Elastic constant C12, lattice parameter c, elastic constant C11 and minimum optical phonon frequency of crystals of space group R-3 that contain oxygen: calculated values

For 12 crystals of space group R-3 that contain oxygen, the elastic constant C12, lattice parameter c, elastic constant C11 and minimum optical phonon frequency were computed with CHGNet 0.3.0 in the chgnet package, and the results appear in the table.

```
crystal    C12 (GPa)    c (Å)  C11 (GPa)  min. optical phonon at Γ (cm⁻¹)
Li2NbBiO6     -14.94  14.4421      96.98                             -121
La2FeBiO6      94.90  13.9941     172.10                              -32
Li2TaNbO6      54.83  13.9488     220.85                              -47
Li2TaSbO6      50.15  13.7907     214.21                             -102
La2YAlO6      122.63  13.7171     224.94                               68
Na2TaOsO6      72.82  13.5693     196.55                               62
Li2NbVO6       75.71  13.4690     237.78                             -230
La2CdNiO6     123.00  13.2433     200.21                               84
La2NiHgO6     147.14  13.2422     113.97                               79
Y2ZnNiO6      159.35  12.6348     235.53                              129
Mn3SO6        189.53  10.3117     279.50                              105
In6MoO12      115.58   9.0793     185.92                               20
```

Among these crystals, Y2ZnNiO6 had the highest minimum optical phonon frequency, at 129 cm⁻¹, and Li2NbVO6 the lowest, at -230 cm⁻¹. Crystals with a higher minimum optical phonon frequency mostly had a higher elastic constant C12 as well. One exception was Li2TaNbO6 compared with Li2NbVO6. Its minimum optical phonon frequency was higher, at -47 cm⁻¹ versus -230 cm⁻¹, but its elastic constant C12, at 54.83 GPa, was lower than the 75.71 GPa of Li2NbVO6. A similar departure appeared when Na2TaOsO6 was set beside La2FeBiO6. Although the minimum optical phonon frequency of Na2TaOsO6 was higher, at 62 cm⁻¹ to -32 cm⁻¹, its elastic constant C12 was lower, at 72.82 GPa against 94.90 GPa. Among the 4 crystals that contain lithium, the minimum optical phonon frequency averaged -125 cm⁻¹, against 64 cm⁻¹ among the rest. In the table of phonon frequencies, a negative value stood for an imaginary frequency, which meant that the structure was not stable in this form.